**Crystals that contain oxygen: density, minimum direct gap and volume per atom**

LDA+U calculations in SIESTA supplied the density, minimum direct gap and volume per atom of the 15 crystals that contain oxygen in the following table.

| crystal | structure | density (g/cm³) | minimum direct gap (eV) | volume per atom (Å³) |
|---|---|---|---|---|
| TiSiO4 | I-4 | 1.882 | 4.478 | 20.6 |
| HfZnO3 | R-3 | 8.787 | 4.457 | 11.0 |
| Sr2HfSnO6 | I4/m | 7.221 | 4.191 | 13.1 |
| Sr2ZrSnO6 | I4/m | 6.037 | 3.991 | 13.2 |
| ZrZnO3 | R-3 | 6.062 | 3.985 | 11.2 |
| TiO2 | C2/m | 3.717 | 3.300 | 11.9 |
| Sr3TiO5 | I4/mcm | 5.051 | 2.803 | 14.3 |
| ZrTi3O8 | C222 | 4.162 | 2.573 | 12.1 |
| Ba2ZrTiO6 | Fm-3m | 6.345 | 2.545 | 13.3 |
| Zr2TiPb3O9 | Pm | 8.176 | 2.499 | 13.5 |
| Sr2ZrTiO6 | P4/mmm | 5.334 | 2.413 | 12.8 |
| Ba2ZrTiO6 | P4/mmm | 6.307 | 2.311 | 13.4 |
| Ca2ZrTiO6 | P4/mmm | 4.224 | 2.251 | 12.4 |
| ZrTiPb2O6 | P4/mmm | 8.296 | 1.967 | 13.0 |
| Ti3SnO8 | Immm | 4.989 | 1.860 | 10.8 |

TiSiO4 shows the largest volume per atom in the table (20.6 Å³), Ti3SnO8 the smallest (10.8 Å³). No clear relation between the volume per atom and the minimum direct gap appears in this table. For Sr2ZrSnO6 and ZrTiPb2O6 the volume per atom is nearly equal (13.2 Å³, 13.0 Å³), while the minimum direct gap differs markedly (3.991 eV, 1.967 eV).